**Table of density of states near the Fermi level and surface energy: films that contain tin**

The table below lists the density of states near the Fermi level and surface energy of 13 films that contain tin, calculated at the PBE level with Quantum ESPRESSO 7.5.

```
crystal,crystal structure,film,DOS within 0.2 eV of the Fermi level (states/eV per atom),surface energy (J/m²)
Ni3Sn(0001),P6_3/mmc,4.3 Å,1.459,1.3
YAuSn(10-10),P6_3mc,8.2 Å,0.519,1.2
HfSn2(0001),P6_222,5.1 Å,0.896,1.0
MgNi2Sn(110),Heusler,6.6 Å,0.626,1.0
NiCu2Sn(001),Cmcm,6.5 Å,0.570,1.0
NiPtSn2(010),Pnnm,14.2 Å,0.520,1.0
Ni3Sn4(001),C2/m,10.2 Å,0.631,0.9
BaSn(001),Cmcm,9.5 Å,0.945,0.5
InAuSn(110),I4mm,4.7 Å,0.506,0.4
AuPdSn8(010),C222,17.6 Å,0.471,0.3
In3Sn2(110),C2/m,13.8 Å,0.479,0.3
SnSb(100),I-4m2,9.1 Å,0.437,0.3
Ge3Sn4(001),C2/m,6.2 Å,0.352,0.3
```

- Of the crystals listed, Ni3Sn(0001) has the highest density of states near the Fermi level (1.459 states/eV per atom) and Ge3Sn4(001) the lowest (0.352 states/eV per atom).
- The data suggest that the density of states near the Fermi level is generally higher for crystals with a higher surface energy.
- Compare YAuSn(10-10) with BaSn(001): surface energy 1.2 J/m² against 0.5 J/m², density of states near the Fermi level 0.519 states/eV per atom against 0.945 states/eV per atom. Here the higher surface energy comes with a lower density of states near the Fermi level, contrary to the tendency.